For 7 crystals of space group C2/c the volume per atom and band gap were computed with LDA, using Quantum ESPRESSO, and the results are listed below.

```json
[
  {"crystal": "BaSe2", "volume per atom (Å³)": 30.9, "band gap (eV)": 0.480},
  {"crystal": "BaS2", "volume per atom (Å³)": 27.5, "band gap (eV)": 1.362},
  {"crystal": "PdAs2", "volume per atom (Å³)": 18.9, "band gap (eV)": 0.315},
  {"crystal": "Rb2Cr2O7", "volume per atom (Å³)": 16.0, "band gap (eV)": 2.721},
  {"crystal": "IrRu2", "volume per atom (Å³)": 13.3, "band gap (eV)": 0.000},
  {"crystal": "RhRu2", "volume per atom (Å³)": 13.1, "band gap (eV)": 0.000},
  {"crystal": "CoRu2", "volume per atom (Å³)": 12.0, "band gap (eV)": 0.000}
]
```

The band gap and the volume per atom broadly move together here. A larger band gap usually means a larger volume per atom, though not in every case. Rb2Cr2O7 goes against this. Its band gap is larger than that of BaSe2 (2.721 eV against 0.480 eV), yet its volume per atom is smaller (16.0 Å³ against 30.9 Å³).